# Table: change in volume per atom and distance to the site's neighbours of point defects in crystals that contain germanium

The table below lists the change in volume per atom and distance to the site's neighbours of 7 point defects in crystals that contain germanium, all calculated with SevenNet-0 in SevenNet.

| crystal | crystal structure | defect | change in volume (%) | mean distance to neighbours (Å) |
|---|---|---|---|---|
| GeSn4 | C2/m | Al-doped, cell of 30 atoms | −1.444 | 2.7077 |
| SiGe5 | Imm2 | In-doped, +1% biaxial strain in the (001) plane, cell of 30 atoms | 1.213 | 2.6019 |
| Si13Ge | R3m | 7.69% Ga | 1.216 | 2.4169 |
| Ge7C | P3m1 | In-doped, cell of 32 atoms | 1.229 | 2.1666 |
| Si4GeSnC4 | I-4 | Bi-doped, cell of 40 atoms | 1.867 | 2.5926 |
| Si3GeO8 | Immm | Ga-doped, cell of 36 atoms | 2.857 | 1.9412 |
| Ge3Sn3N8 | R3 | S-doped, cell of 28 atoms | 3.797 | 2.4080 |

In most cases, a crystal with a larger distance to the site's neighbours showed a smaller change in volume per atom. One case ran the other way: Bi-doped Si4GeSnC4, with the larger distance to the site's neighbours (2.5926 Å against 2.4169 Å for Si13Ge with 7.69% Ga), had a change in volume per atom of 1.867 %, larger than the 1.216 % of Si13Ge with 7.69% Ga. For the 3 crystals that contain tin, the mean distance to the site's neighbours came to 2.5694 Å. For the remaining crystals it came to 2.2816 Å.